Crystals that contain magnesium: computed minimum direct gaps

We calculated minimum direct gaps for 9 crystals that contain magnesium with HSE06 in VASP, and the results are collected in the table below. The geometries were taken as relaxed with r2SCAN, a different method from the one used for these results. Mean atomic mass is listed for reference only. It comes from the formula, not from the calculations.

| crystal | mean atomic mass (u) | minimum direct gap (eV) |
|---|---|---|
| MgAu2GeSe4 (I-42m) | 100.8 | 0.2 |
| SrMg2Bi2 (P-3m1) | 110.8 | 1.0 |
| MgSiAsP (I2_12_12_1) | 39.6 | 1.9 |
| MgZnS2 (P4/mmm) | 38.5 | 1.9 |
| Mg2Zn2CdTe5 (I-4m2) | 93.0 | 2.3 |
| Mg2InAgS4 (I-42m) | 49.9 | 2.8 |
| MgO (zinc blende) | 20.2 | 5.3 |
| MgH2 (rutile) | 8.8 | 5.8 |
| CaMgO2 (Pmmn) | 24.1 | 5.9 |

CaMgO2 comes out on top for minimum direct gap with 5.9 eV, while MgAu2GeSe4 sits at the bottom with 0.2 eV. Sorting by minimum direct gap mostly sorts by mean atomic mass in reverse: crystals with a larger minimum direct gap generally show a lower mean atomic mass. Mg2InAgS4 goes against this: its minimum direct gap is larger than that of MgZnS2 (2.8 eV against 1.9 eV), yet its mean atomic mass is higher (49.9 u against 38.5 u).